## Table of density of states near the Fermi level, maximum atomic spin moment and change in volume per atom for point defects in crystals that contain copper

For 8 point defects in crystals that contain copper, the density of states near the Fermi level, maximum atomic spin moment and change in volume per atom were calculated with r2SCAN using VASP 6.6.1, and the results are collected in the table below.

```
crystal    crystal structure                      defect  DOS within 0.4 eV of the Fermi level (states/eV per atom)  max. spin moment of an atom (μB)  change in volume (%)
MgCuSi                 P-62m                    16.7% Mn                                                       0.34                               3.5                -2.526
Cu                       fcc                     6.25% V                                                       0.37                               2.1                 2.365
Co2Cu                   P2/m                      25% Pd                                                       0.82                               2.0                 3.242
Mg6GaCu                 Amm2  Mn-doped, cell of 32 atoms                                                       0.33                               4.0                -1.050
Co2NiCu                 Pmm2                      25% Pt                                                       0.88                               1.9                 2.680
CrCuSe2                  R3m                    14.3% Co                                                       0.19                               3.2                 0.052
Al2CuO4               spinel  Au-doped, cell of 28 atoms                                                       0.28                               0.7                 3.584
Zn2CdCuO4               P3m1                     6.25% F                                                       0.23                               0.5                 0.916
```

The largest maximum atomic spin moment in the table belongs to Mn-doped Mg6GaCu, at 4.0 μB, and the smallest to Zn2CdCuO4 with 6.25% F, at 0.5 μB. Crystals with a larger maximum atomic spin moment generally have a smaller change in volume per atom, although the trend is not without exceptions. For Co2Cu with 25% Pd and Zn2CdCuO4 with 6.25% F the pattern is reversed: Co2Cu with 25% Pd has the larger maximum atomic spin moment (2.0 μB vs 0.5 μB) but the larger change in volume per atom (3.242 % vs 0.916 %).